For 9 crystals of space group Pc, we calculated the band gap, effective electron mass and mean nearest-neighbour distance with PBE in VASP 6.6.1, and the results are listed in the table.

```
crystal,band gap (eV),electron mass (mₑ),mean nearest-neighbour distance (Å)
ScTaO4,3.0,1.3,2.002
Ga3AlN4,2.3,0.2,1.932
HfGeO4,3.4,0.5,1.886
MgZnCd2Se4,1.0,0.1,2.565
GaAgSeS,0.5,0.1,2.412
Al3InO6,3.3,0.3,1.916
HfSnS4,0.4,0.5,2.566
ScIn3O6,1.7,0.2,2.139
Ga3InN4,0.9,0.1,1.987
```

As a rule, the crystals with a larger mean nearest-neighbour distance have a smaller band gap, though the rule is not strict. A counterexample is ScIn3O6, which has a larger mean nearest-neighbour distance than Ga3InN4 (2.139 Å against 1.987 Å) and still a band gap that is larger (1.7 eV against 0.9 eV). Take ScTaO4 and Ga3InN4. Their mean nearest-neighbour distances are close, 2.002 Å and 1.987 Å, while their band gaps are clearly apart, 3.0 eV and 0.9 eV.